**Table of band gaps for crystals that contain zinc**

This table gives the band gaps of 11 crystals that contain zinc as calculated with rSCAN in GPAW. All calculations start from structures that were relaxed earlier with PBEsol. Unlike the other columns, the mean atomic mass needs no calculation. It is fixed by the chemical formula.

| crystal | band gap (eV) | mean atomic mass (u) |
|---|---|---|
| ZnPbAsP (P3m1) | 0.0 | 94.62 |
| ZnAg (P4/mmm) | 0.0 | 86.62 |
| ZnSnAs2 (I-42d) | 0.3 | 83.48 |
| MnZnCd2Te4 (Cm) | 1.2 | 106.94 |
| K4ZnP2 (R-3m) | 1.3 | 40.53 |
| MgZnCd2Te4 (P3m1) | 1.5 | 103.11 |
| MgZnCd2Se4 (P3m1) | 1.5 | 78.80 |
| Zn3CdSe4 (Pm) | 1.6 | 78.05 |
| MgZnCd2S4 (P3m1) | 2.2 | 55.34 |
| ZnAl2Se4 (I-4) | 2.9 | 62.18 |
| Mg3ZnO4 (C2/m) | 4.0 | 25.29 |

The 4 crystals that contain magnesium have a mean band gap of 2.3 eV, the others one of 1.0 eV. Crystals with a larger band gap tend to have a lower mean atomic mass. Compare MgZnCd2Te4 with ZnSnAs2: although MgZnCd2Te4 has the larger band gap, 1.5 eV as opposed to 0.3 eV, its mean atomic mass (103.11 u) is higher than that of ZnSnAs2 (83.48 u). Likewise, the band gap of Zn3CdSe4 is larger than that of K4ZnP2, with 1.6 eV against 1.3 eV, while the mean atomic mass of Zn3CdSe4 is higher, at 78.05 u against 40.53 u.